Calculated surface energy and minimum direct gap of films that contain caesium

Using GPAW, we computed the surface energy and minimum direct gap of 11 films that contain caesium at the PBEsol level. The results are listed in the table.

| crystal | crystal structure | film | surface energy (J/m²) | minimum direct gap (eV) |
|---|---|---|---|---|
| Cs2SnI4Br2(110) | Imm2 | 13.2 Å | 0.057 | 0.5 |
| CsCNO(010) | Pnma | 9.6 Å | 0.058 | 4.5 |
| CsBiF6(11-20) | R-3 | 12.0 Å | 0.069 | 3.3 |
| CsTlP2S6(100) | Imm2 | 7.1 Å | 0.087 | 1.8 |
| CsInTe3(010) | P2_1/c | 6.6 Å | 0.114 | 1.7 |
| Cs2NaBr3(11-20) | P-3m1 | 4.7 Å | 0.130 | 4.1 |
| CsBr(110) | CsCl type | 15.0 Å | 0.152 | 4.0 |
| Cs4CuRhC4(11-20) | P-3m1 | 11.2 Å | 0.254 | 0.9 |
| Cs2SnF6(11-20) | P-3m1 | 6.3 Å | 0.254 | 5.5 |
| Cs2InAgF6(110) | Fm-3m | 9.6 Å | 0.302 | 2.1 |
| CsLuS2(11-20) | P6_3/mmc | 9.9 Å | 0.580 | 2.0 |

Within this set, the surface energy and the minimum direct gap show no clear relation to each other. Cs2SnI4Br2(110) and CsCNO(010) have nearly the same surface energy (0.057 J/m² and 0.058 J/m²) but clearly different values of the minimum direct gap (0.5 eV and 4.5 eV).